### Effective hole masses of crystals that contain carbon

We calculate the effective hole masses of 10 crystals that contain carbon with RPBE, running GPAW 26.7.0, and collect the results in this table. A prior relaxation with PBE provides the crystal structures for these calculations. We derive the mean atomic mass from the chemical formula, not from the calculations.

| crystal | structure | hole mass (mₑ) | mean atomic mass (u) |
|---|---|---|---|
| SiCO4 | C222_1 | 1.95 | 17.35 |
| Ti3CO8 | P3m1 | 1.81 | 23.63 |
| ZrSi5C6 | P3m1 | 0.85 | 25.31 |
| TiSiC2 | P6_3mc | 0.69 | 24.99 |
| TiSiC2 | P3m1 | 0.61 | 24.99 |
| Si5GeSnC5 | R3 | 0.58 | 32.65 |
| SiSnC2 | P6_3mc | 0.48 | 42.70 |
| HfSiC2 | P6_3mc | 0.43 | 57.65 |
| ZrSiC2 | P3m1 | 0.24 | 35.83 |
| ZrSiC2 | P6_3mc | 0.24 | 35.83 |

In most cases, a crystal whose mean atomic mass is higher has a smaller effective hole mass. The tendency does not hold for ZrSi5C6 and TiSiC2 (P3m1). Although ZrSi5C6 has a higher mean atomic mass (25.31 u, against 24.99 u for TiSiC2 (P3m1)), its effective hole mass of 0.85 mₑ is larger than the 0.61 mₑ of TiSiC2 (P3m1). The series TiSiC2 (P6_3mc) 0.69 mₑ, ZrSiC2 (P6_3mc) 0.24 mₑ, HfSiC2 0.43 mₑ, in which one element descends its group, shows no consistent rise or fall in the effective hole mass.